We used VASP 6.6.1 with rev-vdW-DF2 to calculate the mean nearest-neighbour distance and formation energy of 12 crystals of space group R3m that contain nitrogen, and the table summarizes what came out. Unlike the other columns, the mean atomic mass comes straight from the chemical formula and was not calculated. Calculations of this kind leave open whether every crystal here can be made, and some of them exist only on paper.

\begin{tabular}{lrrr}
\hline
crystal & mean atomic mass (u) & mean nearest-neighbour distance (Å) & formation energy (eV/atom) \\
\hline
GaInSbN & 80.1 & 2.237 & -0.1066 \\
ZnSnN2 & 53.0 & 2.054 & 0.0297 \\
Ga3Sb2As2N3 & 64.5 & 2.108 & -0.1512 \\
BN & 12.4 & 1.450 & -1.3677 \\
CuBiHN & 71.9 & 2.108 & 0.6779 \\
BaRuN2 & 66.6 & 2.041 & 0.2088 \\
BAsN2 & 28.4 & 1.718 & -0.0911 \\
RuSnN2 & 61.9 & 2.010 & 0.3566 \\
AlGaPN & 35.4 & 2.043 & -0.4554 \\
Al2Ga3P2N3 & 36.7 & 2.013 & -0.4443 \\
LaAgNCl & 74.1 & 2.604 & -1.0814 \\
AgPNCl & 47.1 & 2.292 & 0.2479 \\
\hline
\end{tabular}

The mean nearest-neighbour distance and the mean atomic mass broadly rise together: a larger mean nearest-neighbour distance usually comes with a higher mean atomic mass. A counterexample is AgPNCl, whose mean nearest-neighbour distance (2.292 Å) is larger than that of BaRuN2 (2.041 Å) but whose mean atomic mass (47.1 u) is lower than the value for BaRuN2 (66.6 u). Although the mean nearest-neighbour distance is almost identical for BaRuN2 (2.041 Å) and Al2Ga3P2N3 (2.013 Å), the mean atomic mass is 66.6 u for the former and 36.7 u for the latter.